**Table of distance to the site's neighbours and density of states near the Fermi level for point defects in crystals that contain tin**

Here we collect 9 point defects in crystals that contain tin and list their distance to the site's neighbours and density of states near the Fermi level. All values were calculated with PBE+D3(BJ), using the unnamed plane-wave code.

```
crystal,crystal structure,defect,mean distance to neighbours (Å),DOS within 0.4 eV of the Fermi level (states/eV per atom)
SnO,P4/nmm,"12.5% N, +1.2% biaxial strain in the (001) plane",2.20,0.1
Pt3SnSe6S2,P3m1,"P-doped, cell of 48 atoms",2.41,0.2
TaSnSe4,P-3m1,25% As,2.60,0.3
NbSnSeS3,P3m1,16.7% Cl,2.62,0.4
TaSnSe2S2,Pm,"As-doped, cell of 24 atoms",2.69,0.3
Sn2TeSeS2,P3m1,"As-doped, cell of 36 atoms",2.69,0.3
TiSnS4,P2/m,"Bi-doped, cell of 24 atoms",2.72,0.2
ZrTi2SnTe8,P2/m,"Al-doped, cell of 48 atoms",2.79,0.5
PtSnTe4,P2/m,"Ga-doped, cell of 24 atoms",2.85,0.4
```

In most cases, going to a crystal with a higher density of states near the Fermi level also brings a larger distance to the site's neighbours. The tendency does not hold everywhere. Take NbSnSeS3 with 16.7% Cl and Bi-doped TiSnS4: NbSnSeS3 with 16.7% Cl has the higher density of states near the Fermi level, 0.4 states/eV per atom against 0.2 states/eV per atom, but its distance to the site's neighbours of 2.62 Å is smaller than the 2.72 Å of Bi-doped TiSnS4.

The distance to the site's neighbours runs from 2.20 Å for SnO with 12.5% N up to 2.85 Å for Ga-doped PtSnTe4. Averaged over the 3 crystals that contain tellurium, the distance to the site's neighbours is 2.78 Å, compared with 2.54 Å for the remaining ones.